# Data set: ionisation energy, band gap, electron affinity and surface energy of films with (11-20) faces

We calculate the ionisation energy, band gap, electron affinity and surface energy of 14 films with (11-20) faces with PBEsol, running VASP, and collect the results in this table.

```
crystal,crystal structure,film,ionisation energy (eV),band gap (eV),electron affinity (eV),surface energy (J/m²)
Sc2O3(11-20),R3m,8.5 Å,5.2,3.8,1.499,0.8
MgScGaO4(11-20),R3m,4.9 Å,5.6,3.0,2.571,1.4
Hf2AgN3(11-20),R-3m,9.8 Å,4.4,1.7,2.729,1.9
RbGdS2(11-20),R-3m,4.1 Å,5.0,2.1,2.843,0.5
ScAl3N4(11-20),P3m1,4.8 Å,4.8,1.9,2.887,2.0
BaTiSe3(11-20),P3m1,9.0 Å,4.0,0.8,3.164,0.1
GaBSbN(11-20),R3m,3.5 Å,4.9,1.4,3.531,0.3
Hg2TeS(11-20),P3m1,4.4 Å,5.4,1.6,3.796,0.1
Ga3AlAs4(11-20),P3m1,4.0 Å,5.6,1.8,3.801,0.6
ZnHgS2(11-20),R3m,4.0 Å,5.9,1.9,4.004,0.2
CdSiTeC(11-20),R3m,3.9 Å,5.4,1.4,4.025,0.5
MgSiAs2(11-20),P3m1,8.0 Å,4.9,0.6,4.320,0.3
InCuSe2(11-20),R3m,8.2 Å,4.9,0.3,4.524,0.3
ZnGeN2(11-20),P3m1,6.4 Å,5.4,0.5,4.873,1.2
```

As a rule, though not without exceptions, the electron affinity is smaller where the band gap is larger. ZnHgS2(11-20) breaks the pattern relative to BaTiSe3(11-20). Its band gap is larger (1.9 eV against 0.8 eV), while its electron affinity is larger (4.004 eV against 3.164 eV). The band gap of ScAl3N4(11-20) (1.9 eV) is larger than that of Hf2AgN3(11-20) (1.7 eV), and still the electron affinity of ScAl3N4(11-20), 2.887 eV, is larger than the 2.729 eV of Hf2AgN3(11-20). This pair also runs against the tendency. InCuSe2(11-20) shows the smallest band gap (0.3 eV), while Sc2O3(11-20) shows the largest (3.8 eV).